Table of minimum direct gap, minimum optical phonon frequency and mean nearest-neighbour distance for crystals that contain selenium

The minimum direct gap, minimum optical phonon frequency and mean nearest-neighbour distance shown here for 12 crystals that contain selenium come from PBEsol+D3(BJ) calculations run in SIESTA. The mean atomic mass is not a calculated result but follows from the formula.

\begin{tabular}{lrrrr}
\hline
crystal & minimum direct gap (eV) & min. optical phonon at Γ (cm⁻¹) & mean nearest-neighbour distance (Å) & mean atomic mass (u) \\
\hline
MgZnSe2 (P6\_3mc) & 1.83 & 28 & 2.473 & 61.91 \\
Ga2SeS (R3m) & 1.17 & 62 & 2.401 & 62.62 \\
Zn4CdSe3S2 (I-4m2) & 1.42 & 39 & 2.398 & 67.50 \\
GaSe (P6\_3/mmc) & 0.86 & 23 & 2.449 & 74.35 \\
Zn3HgSe2S2 (Pmm2) & 0.86 & 19 & 2.383 & 77.35 \\
Cs4SeS4 (P-43m) & 1.55 & 27 & 2.876 & 82.09 \\
Cd2SeS (P-6m2) & 0.29 & 76 & 2.733 & 83.96 \\
Ga2TeSe (R3m) & 0.18 & 48 & 2.496 & 86.50 \\
Cd2HgSeS2 (Cm) & 0.49 & 24 & 2.508 & 94.75 \\
Cd3HgSe2S2 (Pmm2) & 0.46 & 12 & 2.542 & 94.99 \\
Bi2SeO2 (I4/mmm) & 1.50 & 77 & 2.505 & 105.79 \\
Zn2HgTe2Se (I-4m2) & 0.38 & 17 & 2.588 & 110.92 \\
\hline
\end{tabular}

Mean atomic mass shows no clear dependence on minimum optical phonon frequency here. Averaged over the 4 crystals that contain mercury, the minimum optical phonon frequency is 18 cm⁻¹. For the rest it is 48 cm⁻¹.